### Table of band gap and ionisation energy for films that contain tantalum

Calculations with AM05, run in SIESTA 5.4.2, provide the band gap and ionisation energy of the 6 films that contain tantalum below. The crystal structures come from an earlier relaxation with a different method, PBEsol.

```
crystal,crystal structure,film,band gap (eV),ionisation energy (eV)
Ba2TaBiO6(010),C2/m,9.0 Å,0.97,4.075
TaNO(001),P2_1/c,7.7 Å,1.82,6.669
TaNbO5(010),Cm,7.7 Å,2.29,6.205
TaAlO4(010),Pbcn,11.3 Å,3.23,6.900
Li2TaNbO6(11-20),R-3,5.2 Å,3.29,6.765
YTaO4(010),P2/c,16.3 Å,4.04,7.375
```

The ionisation energy and the band gap mostly rise together: a higher ionisation energy usually comes with a larger band gap. Compared with TaNbO5(010), TaNO(001) has a higher ionisation energy (6.669 eV against 6.205 eV) and still a band gap that is smaller (1.82 eV against 2.29 eV). With ionisation energies of 6.669 eV and 6.765 eV, TaNO(001) and Li2TaNbO6(11-20) are close in ionisation energy. Their band gaps, 1.82 eV and 3.29 eV, are not.